Crystals that contain gallium, computed density of states near the Fermi level, volume per atom and band gap

This table holds density of states near the Fermi level, volume per atom and band gap for 6 crystals that contain gallium, all calculated in the unnamed code at the HSE12s level.

```json
[
  {"crystal": "Al4GaIr5", "structure": "P4/mmm", "DOS within 0.2 eV of the Fermi level (states/eV per atom)": 0.18, "volume per atom (Å³)": 13.284, "band gap (eV)": 0.000},
  {"crystal": "MgGa3Pt", "structure": "I4mm", "DOS within 0.2 eV of the Fermi level (states/eV per atom)": 0.26, "volume per atom (Å³)": 17.853, "band gap (eV)": 0.000},
  {"crystal": "SrGa3Pt", "structure": "I4mm", "DOS within 0.2 eV of the Fermi level (states/eV per atom)": 0.34, "volume per atom (Å³)": 20.660, "band gap (eV)": 0.000},
  {"crystal": "LaGa3Pt", "structure": "I4mm", "DOS within 0.2 eV of the Fermi level (states/eV per atom)": 0.35, "volume per atom (Å³)": 20.151, "band gap (eV)": 0.000},
  {"crystal": "BaGa3Pt", "structure": "I4mm", "DOS within 0.2 eV of the Fermi level (states/eV per atom)": 0.41, "volume per atom (Å³)": 22.045, "band gap (eV)": 0.000},
  {"crystal": "BaGa2", "structure": "P6/mmm", "DOS within 0.2 eV of the Fermi level (states/eV per atom)": 0.50, "volume per atom (Å³)": 29.399, "band gap (eV)": 0.000}
]
```

Volume per atom is largest for BaGa2, at 29.399 Å³, and smallest for Al4GaIr5, at 13.284 Å³. The table shows a tendency for density of states near the Fermi level to follow volume per atom. Crystals with a larger volume per atom mostly have a higher density of states near the Fermi level. Compare SrGa3Pt and LaGa3Pt: volume per atom is 20.660 Å³ and 20.151 Å³, density of states near the Fermi level is 0.34 states/eV per atom and 0.35 states/eV per atom. So SrGa3Pt has the larger volume per atom but the lower density of states near the Fermi level.